### Minimum direct gap, density and mean nearest-neighbour distance of crystals that contain nitrogen

This table covers minimum direct gap, density and mean nearest-neighbour distance for 14 crystals that contain nitrogen. The numbers come from calculations. They were run in VASP 6.6.1 with r2SCAN+rVV10. The atomic mass column needs no calculation. The formula fixes it.

| crystal | structure | minimum direct gap (eV) | density (g/cm³) | mean nearest-neighbour distance (Å) | mean atomic mass (u) |
|---|---|---|---|---|---|
| AlN | rock salt | 6.6 | 4.2 | 2.0150 | 20.49 |
| BN | R3m | 5.4 | 2.4 | 1.4446 | 12.41 |
| GaH2N | P3m1 | 3.9 | 3.5 | 1.2950 | 21.44 |
| AlBN2 | Aem2 | 3.9 | 2.7 | 1.5462 | 16.45 |
| AlB3N4 | P-6m2 | 3.0 | 2.3 | 1.5577 | 14.43 |
| ScN | zinc blende | 2.8 | 3.4 | 2.1108 | 29.48 |
| Zr3N4 | I-43d | 2.0 | 5.0 | 2.0724 | 47.10 |
| YScInN3 | Imm2 | 2.0 | 6.2 | 2.2981 | 48.45 |
| LaMgNO | P4/mmm | 1.1 | 5.3 | 2.3348 | 48.31 |
| YScInN3 | I4mm | 1.1 | 6.2 | 2.2706 | 48.45 |
| ZrTiI2N2 | Pmm2 | 0.8 | 5.2 | 2.3422 | 70.15 |
| AlGa2P2N | Imm2 | 0.7 | 4.1 | 2.1583 | 40.40 |
| YN | NiAs type | 0.7 | 5.7 | 2.4628 | 51.46 |
| Al3B5P2N6 | P3m1 | 0.3 | 2.2 | 1.7062 | 17.56 |

Among these crystals, AlN has the largest minimum direct gap. Al3B5P2N6 has the smallest one. The minimum direct gap and the mean nearest-neighbour distance tend to move in opposite directions. A larger minimum direct gap usually comes with a smaller mean nearest-neighbour distance. YScInN3 (Imm2) and Al3B5P2N6 break this trend. YScInN3 (Imm2) has the larger minimum direct gap of the two, 2.0 eV against 0.3 eV. Yet its mean nearest-neighbour distance is larger: 2.2981 Å against 1.7062 Å.